Using RPBE in SIESTA, we calculated the band gaps of 18 crystals of space group C2/m that contain oxygen, and the results are collected in the table below. The structures used here come from an earlier relaxation with PBEsol, a different method from the one used for the values. The mean atomic mass in the table is not a calculated result, but follows directly from each formula.

```
crystal     mean atomic mass (u)  band gap (eV)
Li2MnO3                     19.5           1.58
LiCrO2                      22.7           1.64
Mg5ZnO6                     23.6           3.80
TiO2                        26.6           2.80
NaCrO2                      26.7           1.79
Sr2MgB2O6                   28.8           4.97
KCrO2                       30.8           1.72
Mn5O8                       31.0           0.00
CuCrO2                      36.9           1.38
Ga2O3                       37.5           2.36
Nb2O5                       38.0           2.08
AlIn2Cu3O6                  45.3           0.71
Sr2NbRuO6                   46.5           0.00
CrAgO2                      48.0           0.96
Ba2LaNbO6                   60.2           3.16
Ba2LaTaO6                   69.1           3.68
CrAuO2                      70.2           0.79
TaNO                        70.3           2.27
```

The band gap goes up at some steps and down at others in LiCrO2 1.64 eV, NaCrO2 1.79 eV, KCrO2 1.72 eV, where one element descends its group. Plotting the mean atomic mass against the band gap for these crystals would give a scatter with no clear trend.